For 11 films that contain oxygen, the ionisation energy, electron affinity and band gap were calculated with HSE06@PBE. The calculations were performed with GPAW, and the results are collected in the table. The structures used here were obtained from a previous relaxation with PBE.

| crystal | crystal structure | film | ionisation energy (eV) | electron affinity (eV) | band gap (eV) |
|---|---|---|---|---|---|
| Mg2ZnCdO4(110) | P4mm | 6.6 Å | 6.1 | 3.596 | 2.5 |
| MgZnCdO3(11-20) | P3m1 | 6.7 Å | 6.9 | 4.128 | 2.8 |
| In2O3(10-11) | R-3c | 4.6 Å | 7.2 | 4.780 | 2.4 |
| MgBe3O4(11-20) | P3m1 | 4.3 Å | 7.3 | 1.927 | 5.3 |
| TaNbO5(010) | P2_1/m | 5.8 Å | 7.4 | 3.135 | 4.3 |
| ZnSn2O5(001) | Cmcm | 10.4 Å | 8.0 | 5.801 | 2.2 |
| NbInO4(001) | P2/c | 5.2 Å | 8.2 | 3.801 | 4.4 |
| ZrO2(001) | P2_1/c | 5.3 Å | 8.3 | 2.447 | 5.8 |
| GeO2(001) | rutile | 4.4 Å | 8.3 | 6.356 | 2.0 |
| HfSiO4(110) | I4_1/amd | 9.4 Å | 9.2 | 2.991 | 6.2 |
| SnO2(100) | rutile | 12.1 Å | 9.3 | 6.608 | 2.7 |

No clear relation between the ionisation energy and the band gap is apparent in this table. The highest ionisation energy in the table is found for SnO2(100), at 9.3 eV, and the lowest for Mg2ZnCdO4(110), at 6.1 eV. The ionisation energy of NbInO4(001) is 8.2 eV, close to the 8.3 eV of GeO2(001), whereas the band gap is 4.4 eV for NbInO4(001) and 2.0 eV for GeO2(001).